**Crystals of two elements: minimum direct gaps**

The table lists the minimum direct gaps of 15 crystals of two elements, calculated with HSE06 in PySCF. The crystal structures had been relaxed with PBE before these calculations. The mean atomic mass follows from the formula alone and does not come from the calculations.

```
crystal    structure  mean atomic mass (u)  minimum direct gap (eV)
Si5Sn3            Pm                  62.1                     0.64
AlN         P6_3/mmc                  20.5                     4.75
CdSe     zinc blende                  95.7                     1.09
SiC             Imm2                  20.0                     2.70
Si2Sn           P3m1                  58.3                     0.55
OsAs2           Pnnm                 113.4                     1.56
Si7C           P-4m2                  26.1                     0.44
PbF2        fluorite                  81.7                     5.74
LaI3          P6_3/m                 129.9                     3.09
CdTe     zinc blende                 120.0                     1.18
SiGe3          P-3m1                  61.5                     0.75
ScN      zinc blende                  29.5                     3.63
SiGe3          P-6m2                  61.5                     0.56
SiGe7           P3m1                  67.1                     0.39
OsSb2           Pnnm                 144.6                     1.34
```

Knowing the mean atomic mass of a crystal in this table says little about its minimum direct gap.